# Sheets that contain oxygen: band gap, electron affinity and ionisation energy

Calculations with PBE+D3 in GPAW give the band gap, electron affinity and ionisation energy for the 8 sheets that contain oxygen in the table below. The crystal structures used here had been relaxed beforehand with PBE+D3(BJ).

| crystal | form | band gap (eV) | electron affinity (eV) | ionisation energy (eV) |
|---|---|---|---|---|
| AlHO2 | 3 layers | 4.49 | 1.233 | 5.7 |
| As2O3 | single layer | 4.24 | 1.460 | 5.7 |
| Li2TeO3 | single layer | 3.93 | 1.500 | 5.4 |
| MgZnH4O4 | 3 layers | 2.91 | 0.935 | 3.8 |
| Hg2SiO4 | single layer | 2.80 | 3.823 | 6.6 |
| CuAuO4F2 | 2 layers | 1.02 | 5.972 | 7.0 |
| SnPbO2 | 4 layers | 0.77 | 2.657 | 3.4 |
| SnO | 4 layers | 0.27 | 3.937 | 4.2 |

Of all the crystals in the table, CuAuO4F2 has the largest electron affinity, 5.972 eV, and MgZnH4O4 the smallest, 0.935 eV. The band gap and the electron affinity tend to move in opposite directions: crystals with a larger band gap usually have a smaller electron affinity. As2O3 and MgZnH4O4 go against the tendency. Although the band gap of As2O3 is larger (4.24 eV versus 2.91 eV), its electron affinity is larger than that of MgZnH4O4 (1.460 eV versus 0.935 eV).